The electron affinity and ionisation energy of sheets that contain sulfur

Calculated electron affinity and ionisation energy are given for 6 sheets that contain sulfur. The calculations were done with LDA in SIESTA. The crystal structures were relaxed beforehand with rev-vdW-DF2. This is a different method.

```
crystal           form  electron affinity (eV)  ionisation energy (eV)
ZrSnS4        2 layers                   6.446                     6.5
GeS           3 layers                   3.804                     5.1
Sc2Ge2S5  single layer                   5.127                     6.1
CrSBr         2 layers                   5.537                     5.6
Ge2SeS        2 layers                   3.812                     4.9
MoS2          4 layers                   4.489                     5.5
```

At the top of the range in electron affinity stands ZrSnS4, with 6.446 eV. At the bottom stands GeS, with 3.804 eV. When the crystals are compared, a higher ionisation energy is usually matched by a larger electron affinity.

Against this tendency, the electron affinity of GeS (3.804 eV) is smaller than that of Ge2SeS (3.812 eV), although GeS has a higher ionisation energy (5.1 eV against 4.9 eV). If only the 3 crystals that contain germanium are taken, the mean electron affinity is 4.248 eV. For the others, the mean is 5.491 eV.